**Films that contain barium and their ionisation energy and minimum direct gap**

Calculations with GPAW 26.7.0 at the PBE0@PBE level have now been completed for 10 films that contain barium, and the table gives their ionisation energy and minimum direct gap. Relaxation of the structures had been done with PBE before this step.

\begin{tabular}{lrrrr}
\hline
crystal & crystal structure & film & ionisation energy (eV) & minimum direct gap (eV) \\
\hline
BaGa2As2(010) & P2\_1/c & 20.2 Å & 4.85 & 1.9 \\
BaSrS2(001) & – & 12 Å, Ba at the surface & 4.87 & 3.9 \\
BaSeS(010) & Cc & 7.4 Å & 4.81 & 2.8 \\
BaLaGaO4(100) & I4mm & 4.0 Å & 5.85 & 4.7 \\
BaMg2P2(11-20) & P-3m1 & 6.6 Å & 4.61 & 2.5 \\
BaHgO2(11-20) & R-3m & 8.4 Å & 5.88 & 4.6 \\
BaCl2(111) & fluorite & 4.3 Å & 8.41 & 7.2 \\
BaBrCl(100) & P4/nmm & 12.3 Å & 8.56 & 6.7 \\
BaSb2O6(11-20) & P-31m & 10.8 Å & 8.75 & 4.6 \\
Ba4In2Te2S5(100) & P4/mbm & 4.2 Å & 5.53 & 3.3 \\
\hline
\end{tabular}

At 7.2 eV, the minimum direct gap of BaCl2(111) is the largest in the set, while BaGa2As2(010) comes lowest with 1.9 eV. As a rule, a larger minimum direct gap goes along with a higher ionisation energy in this table. For BaCl2(111) and BaSb2O6(11-20), things go the other way: BaCl2(111) leads in minimum direct gap with 7.2 eV against 4.6 eV, but its ionisation energy is lower, at 8.41 eV compared with 8.75 eV.